## Table of elastic constant C33 and mean nearest-neighbour distance for crystals of space group R-3

This page collects 10 crystals of space group R-3 together with their elastic constant C33 and mean nearest-neighbour distance, which we calculated with MACE-MPA-0 using MACE.

\begin{tabular}{lrr}
\hline
crystal & C33 (GPa) & mean nearest-neighbour distance (Å) \\
\hline
La4Hf3O12 & 169 & 2.145 \\
ScInBi2O6 & 139 & 2.195 \\
Sr2LaIrO6 & 155 & 2.141 \\
InCu3S3 & 87 & 2.405 \\
ZnSnO3 & 217 & 2.063 \\
LaMg2SbO6 & 225 & 2.069 \\
ScAlBi2O6 & 197 & 2.058 \\
ScGaBi2O6 & 170 & 2.112 \\
ScFeBi2O6 & 129 & 2.148 \\
Fe5CuSe6 & 96 & 2.498 \\
\hline
\end{tabular}

Sorting the table by elastic constant C33 shows the mean nearest-neighbour distance mostly falling, so crystals with a higher elastic constant C33 usually have a smaller mean nearest-neighbour distance. One exception to this is LaMg2SbO6, which has a higher elastic constant C33 than ScAlBi2O6 (225 GPa against 197 GPa), yet its mean nearest-neighbour distance of 2.069 Å is larger than the 2.058 Å of ScAlBi2O6. A clean trend appears in the series ScAlBi2O6 197 GPa, ScGaBi2O6 170 GPa, ScInBi2O6 139 GPa: as one element is exchanged for the next one down its group, the elastic constant C33 goes down at each step. The elastic constant C33 ranges from 87 GPa for InCu3S3 up to 225 GPa for LaMg2SbO6.